Below are 14 crystals of space group Pc. For each one the table gives the density, shear modulus and volume per atom, as calculated with PET-MAD-S 1.6 in UPET.

```
crystal         density (g/cm³)  shear modulus (GPa)  volume per atom (Å³)
GeSeS                     3.885                 15.1                 26.16
ZnCd2HgSe4                6.114                 17.1                 27.39
ZrWTe4                    7.791                 20.9                 27.90
CdCu2SnSe2S2              5.277                 21.8                 22.82
Al2CuAgSe4                4.870                 22.1                 23.07
HfTiTe4                   7.364                 25.3                 27.69
HfTiSe4                   6.929                 36.2                 21.66
Al3Ga3Sb2As2P2            4.318                 37.8                 23.89
AlGaAsN                   4.427                 44.0                 17.41
AlGaPN                    3.861                 64.2                 15.23
Mg2GeSnN4                 4.779                 77.7                 12.85
TaNbAsP                   9.461                 98.3                 16.66
TaNbP2                    8.788                 99.4                 15.86
Zn2SiGeN4                 5.528                112.2                 10.79
```

A larger volume per atom mostly comes with a lower shear modulus in this table, though not in every case. Exceptions exist. For ZrWTe4, the volume per atom is 27.90 Å³ and the shear modulus 20.9 GPa, for GeSeS they are 26.16 Å³ and 15.1 GPa, so the volume per atom of ZrWTe4 is larger while its shear modulus is higher. Another pair that does not follow the trend is HfTiTe4 and CdCu2SnSe2S2. The larger volume per atom belongs to HfTiTe4, 27.69 Å³ against 22.82 Å³, but HfTiTe4 has the higher shear modulus, 25.3 GPa against 21.8 GPa.